Computed density of states near the Fermi level, formation energy and mean nearest-neighbour distance for a set of crystals that contain sulfur

The table lists the density of states near the Fermi level, formation energy and mean nearest-neighbour distance of 8 crystals that contain sulfur, calculated with PBEsol in VASP 6.6.1.

```
crystal   structure  DOS within 0.2 eV of the Fermi level (states/eV per atom)  formation energy (eV/atom)  mean nearest-neighbour distance (Å)
CuWPb2S6       I4/m                                                       0.57                     -0.3048                               2.4581
CdPtS2       P4/mmm                                                       0.32                     -0.1973                               2.5782
Hf3S4          C2/m                                                       0.36                     -1.5718                               2.5270
LaS2         P4/nmm                                                       0.17                     -1.8631                               2.8816
W4CS          I-4m2                                                       0.59                      0.4377                               2.1852
TaInS2     P6_3/mmc                                                       0.36                     -0.9363                               2.5432
In3TeSeS       P3m1                                                       0.43                     -0.3717                               2.8666
MoPbSO2      P4/mmm                                                       0.54                     -1.1846                               2.2354
```

The density of states near the Fermi level ranges from 0.17 states/eV per atom for LaS2 to 0.59 states/eV per atom for W4CS. On the whole, the density of states near the Fermi level tends to be lower where the mean nearest-neighbour distance is larger. In3TeSeS does not follow this pattern: its mean nearest-neighbour distance is larger than that of Hf3S4 (2.8666 Å against 2.5270 Å), yet its density of states near the Fermi level is higher (0.43 states/eV per atom against 0.36 states/eV per atom).